The electron affinity and ionisation energy shown here for 14 single layers come from HSE06 calculations run in VASP 6.6.1. All calculations start from structures relaxed with PBEsol.

| crystal | electron affinity (eV) | ionisation energy (eV) |
|---|---|---|
| SnPbSeS | 2.8 | 4.5 |
| ScSnSbTe4 | 4.0 | 5.2 |
| BiSbTe3 | 4.2 | 5.3 |
| BaSb2Te4 | 4.3 | 5.6 |
| BiSbSe3 | 4.8 | 5.9 |
| CuTe2Br | 4.0 | 5.9 |
| GaIn2Se3 | 3.5 | 6.1 |
| AlB3N4 | 1.3 | 6.4 |
| HfPtS4 | 4.5 | 6.6 |
| ZrHf2PtS8 | 5.1 | 6.8 |
| Bi2S3 | 5.1 | 6.8 |
| Mg3Br5Cl | 2.0 | 8.2 |
| MgCl2 | 1.7 | 9.2 |
| SnO2 | 5.2 | 9.6 |

Across the table, knowing the electron affinity of a crystal says little about its ionisation energy. Electron affinity ranges from 1.3 eV for AlB3N4 to 5.2 eV for SnO2. The electron affinity of Bi2S3 is 5.1 eV, close to the 5.2 eV of SnO2, yet the ionisation energy is 6.8 eV against 9.6 eV. Electron affinity averages 4.7 eV among the 3 crystals that contain bismuth and 3.5 eV among the others.